The values in the table are not measured but calculated: maximum atomic spin moment, substitution energy and gap between filled and empty levels for 8 carbon-doped crystals that contain nitrogen, obtained with LDA in VASP 6.6.1.

```
crystal    crystal structure                     defect  max. spin moment of an atom (μB)  substitution energy (eV)  gap between filled and empty levels (eV)
AlN                 wurtzite  C-doped, cell of 36 atoms                              0.27                       5.7                                     0.000
MgSiN2                Pna2_1  C-doped, cell of 32 atoms                              0.29                       4.9                                     0.178
Mg2SiGeN4                 Pc  C-doped, cell of 32 atoms                              0.31                       4.6                                     0.192
Y2ScAlN4                R-3m  C-doped, cell of 32 atoms                              0.25                       4.3                                     0.000
Si5GeN8                   Pm  C-doped, cell of 42 atoms                              0.34                       4.3                                     0.428
Si9Ge3N16                 P1  C-doped, cell of 28 atoms                              0.34                       4.3                                     0.490
Si3Ge3N8                  Pm  C-doped, cell of 28 atoms                              0.35                       3.6                                     0.277
Ge3N4                   P31c  C-doped, cell of 28 atoms                              0.37                       3.6                                     0.623
```

Of the crystals in the table, 5 contain germanium. Their mean gap between filled and empty levels is 0.402 eV, compared with 0.059 eV for all the others. As a rule, the maximum atomic spin moment and the gap between filled and empty levels rise together here, although the rule need not hold for every pair. Not every pair follows this. Although C-doped Si3Ge3N8 has a larger maximum atomic spin moment than C-doped Si9Ge3N16 (0.35 μB against 0.34 μB), its gap between filled and empty levels is smaller (0.277 eV against 0.490 eV). All defects here are neutral. Their energies refer to atoms exchanged with the pure elements.